**Band gap and effective electron mass for a set of crystals that contain scandium**

We consider 20 crystals that contain scandium. Their band gap and effective electron mass, given in the table, are results of WC calculations carried out in FLEUR. Before these calculations, the structures were relaxed with a different method, PBEsol. The mean atomic mass is given for reference. It is determined by the formula rather than by the calculations.

```
crystal    structure  band gap (eV)  electron mass (mₑ)  mean atomic mass (u)
ScIn2N3         P3m1          0.675                0.13                 52.77
ScIn2N3        P-3m1          1.181                0.16                 52.77
ScGaInN3        Imm2          1.075                0.20                 45.25
LuSc2InN4       P2/m          0.628                0.24                 54.47
Sc3InN4         Cmmm          0.712                0.28                 38.21
YSc2InN4       I-4m2          0.696                0.28                 43.71
YScGaN3         Imm2          0.886                0.35                 40.93
YScGaN3         P3m1          0.734                0.35                 40.93
YSc2Ga2N5       R-3m          0.907                0.40                 38.83
YSc2InN4        C2/m          0.884                0.43                 43.71
ScGaO3           R32          3.842                0.44                 32.54
ScInCu2O4      P-3m1          0.731                0.49                 43.86
ScTlF4        P4/mmm          4.449                0.56                 54.22
Sc4InN5         I4/m          0.930                0.56                 36.47
Sc2AlN3        I-4m2          2.027                0.65                 26.49
YScN2           P3m1          1.193                0.68                 40.47
ScAlAs2         P3m1          1.459                0.71                 55.45
ScAl3N4         P3m1          2.986                0.93                 22.74
LuScO3          P3m1          3.533                0.98                 53.58
La2YScO6        P3m1          3.233                1.60                 50.77
```

A larger effective electron mass is generally accompanied by a larger band gap in this table. Consider, as a counterexample, ScInCu2O4 and ScIn2N3 (P-3m1). The effective electron mass is 0.49 mₑ for ScInCu2O4 and 0.16 mₑ for ScIn2N3 (P-3m1), whereas the band gap is 0.731 eV and 1.181 eV, so the band gap of ScInCu2O4 is smaller despite its larger effective electron mass. The tendency also fails for YScN2 compared with ScGaO3. The effective electron mass of YScN2 is larger, 0.68 mₑ as opposed to 0.44 mₑ, yet YScN2 has the smaller band gap, 1.193 eV as against 3.842 eV. For the 4 crystals that contain oxygen, the mean effective electron mass amounts to 0.88 mₑ, compared with 0.43 mₑ for the remainder of the table. Among these crystals, La2YScO6 has the largest effective electron mass and ScIn2N3 (P3m1) the smallest. It is well known that WC tends to give band gaps smaller than those measured.